Distance to the site's neighbours and change in volume per atom of point defects in crystals that contain indium

Below you'll find the distance to the site's neighbours and change in volume per atom of 11 point defects in crystals that contain indium. Everything was calculated in GPAW at the PBEsol level.

| crystal | crystal structure | defect | mean distance to neighbours (Å) | change in volume (%) |
|---|---|---|---|---|
| Ga3In2Sb5 | Imm2 | 10% Ge | 2.4786 | -2.41 |
| InCuSe2 | P3m1 | 25% Cd, +1% biaxial strain in the (0001) plane | 2.6408 | 0.34 |
| ScIn3N4 | Pm-3m | 6.25% C | 2.2978 | 0.54 |
| AlGaIn2S6 | R3 | Sc-doped, cell of 30 atoms | 2.5680 | -0.37 |
| AlGa2InS6 | R3 | Ge-doped, cell of 30 atoms | 2.5348 | 0.81 |
| In4As3P | R3m | Se-doped, cell of 32 atoms | 2.7313 | 1.08 |
| Al2GaInS6 | R3 | Hg-doped, cell of 30 atoms | 2.6745 | 2.66 |
| Ga3In2As5 | I-4m2 | Sn-doped, cell of 30 atoms | 2.6553 | 2.36 |
| GaInS3 | R32 | 25% Ge | 2.5275 | 1.24 |
| InAgSe2 | I-42d | 12.5% Zn | 2.4873 | 0.00 |
| InAs | zinc blende | 25% Pb | 2.7727 | 5.68 |

Of all the crystals listed, InAs with 25% Pb comes out with the largest change in volume per atom, 5.68 %, while Ga3In2Sb5 with 10% Ge has the smallest, -2.41 %. There's a general trend here: the larger the change in volume per atom, the larger the distance to the site's neighbours, more or less. One exception is ScIn3N4 with 6.25% C against Sc-doped AlGaIn2S6: ScIn3N4 with 6.25% C has the larger change in volume per atom (0.54 % versus -0.37 %), but its distance to the site's neighbours is smaller, 2.2978 Å versus 2.5680 Å. If you split off the 3 crystals that contain arsenic, their average change in volume per atom is 3.04 %, compared with 0.35 % for the others.